## The density and volume per atom of crystals of space group I4/m

The table below lists the density and volume per atom of 9 crystals of space group I4/m, all calculated with PBE in VASP.

```
crystal	density (g/cm³)	volume per atom (Å³)
IrRu4	14.2	13.97
Hf4Si	12.2	20.27
AlRu4	10.3	13.92
Sn4P	6.6	25.53
Sb5S2	6.0	26.45
CdSe4	4.7	30.12
ZnC4	3.8	9.90
Al4Cu	3.7	15.46
Li4SiS4	1.8	19.41
```

No crystal in the table has a volume per atom above that of CdSe4, which comes to 30.12 Å³, and none falls below that of ZnC4, at 9.90 Å³. There is no obvious pattern linking the density to the volume per atom in this set. The density of a crystal is its mean atomic mass divided by its volume per atom. With the mass in u and the volume in Å³, a factor of 1.6605 converts the result to g/cm³.

Measured volumes are usually slightly smaller than those from PBE, which means its densities are slightly low.